# Mean nearest-neighbour distance and Debye temperature of crystals of four elements: calculated values

For 7 crystals of four elements, the mean nearest-neighbour distance and Debye temperature were computed at the MACE-MPA-0 level with MACE. The values are given in the table.

| crystal | structure | mean nearest-neighbour distance (Å) | elastic Debye temperature (K) |
|---|---|---|---|
| ZnCu2PbTe4 | Aem2 | 2.651 | 125.0 |
| PdPtSiGe | Pc | 2.463 | 291.5 |
| Th2SbIO2 | P4mm | 2.700 | 297.2 |
| LiGaPb2O6 | P-31m | 2.087 | 378.7 |
| Al2CdSO3 | R-3m | 2.069 | 447.5 |
| BaSr2Hf3O9 | Cmmm | 2.241 | 485.5 |
| ZrTiCr2N4 | Pmm2 | 2.068 | 585.5 |

In general, a higher Debye temperature went together with a smaller mean nearest-neighbour distance, although not in every case. One deviation concerned Th2SbIO2 and ZnCu2PbTe4. Although Th2SbIO2 had the higher Debye temperature, with 297.2 K against 125.0 K, its mean nearest-neighbour distance (2.700 Å) was larger than that of ZnCu2PbTe4 (2.651 Å). Among these crystals, the mean nearest-neighbour distance was largest for Th2SbIO2, with 2.700 Å, and smallest for ZrTiCr2N4, with 2.068 Å.